### Calculated density of states near the Fermi level and Fermi velocity, crystals with the Heusler structure

For 14 crystals with the Heusler structure, the density of states near the Fermi level and Fermi velocity were calculated with LDA in SIESTA and collected in the table below. Before these calculations, all structures were relaxed with PBE.

| crystal | DOS within 0.2 eV of the Fermi level (states/eV per atom) | mean Fermi velocity (×10⁵ m/s) |
|---|---|---|
| CoAg2Sn | 1.517 | 1.9 |
| FeCo2Pt | 1.594 | 2.1 |
| LiSc2Pt | 0.729 | 2.4 |
| Ta2CoMo | 0.868 | 3.0 |
| Sc2ZnPt | 0.593 | 4.3 |
| MnCd2Rh | 0.652 | 4.4 |
| Sc2GaPt | 0.618 | 4.6 |
| MgScAg2 | 0.733 | 4.9 |
| ScCdAg2 | 0.682 | 5.0 |
| Sc2PdPt | 0.685 | 5.6 |
| NiAg2Sn | 0.563 | 5.6 |
| ScAlAg2 | 0.414 | 6.0 |
| ScInAg2 | 0.411 | 6.2 |
| Zn2AuPd | 0.308 | 11.6 |

Of all entries, FeCo2Pt had the highest density of states near the Fermi level, at 1.594 states/eV per atom, and Zn2AuPd the lowest, at 0.308 states/eV per atom. A higher Fermi velocity tended to go with a lower density of states near the Fermi level in this table. Not every pair followed it. Sc2PdPt had a higher Fermi velocity than Sc2ZnPt (5.6 ×10⁵ m/s against 4.3 ×10⁵ m/s), but a density of states near the Fermi level of 0.685 states/eV per atom, which was higher than the 0.593 states/eV per atom of Sc2ZnPt. Another exception was found for MgScAg2, which had a higher Fermi velocity than MnCd2Rh (4.9 ×10⁵ m/s and 4.4 ×10⁵ m/s) but a density of states near the Fermi level that was higher (0.733 states/eV per atom and 0.652 states/eV per atom). The mean density of states near the Fermi level was 1.326 states/eV per atom for the 3 crystals that contain cobalt and 0.581 states/eV per atom for the rest.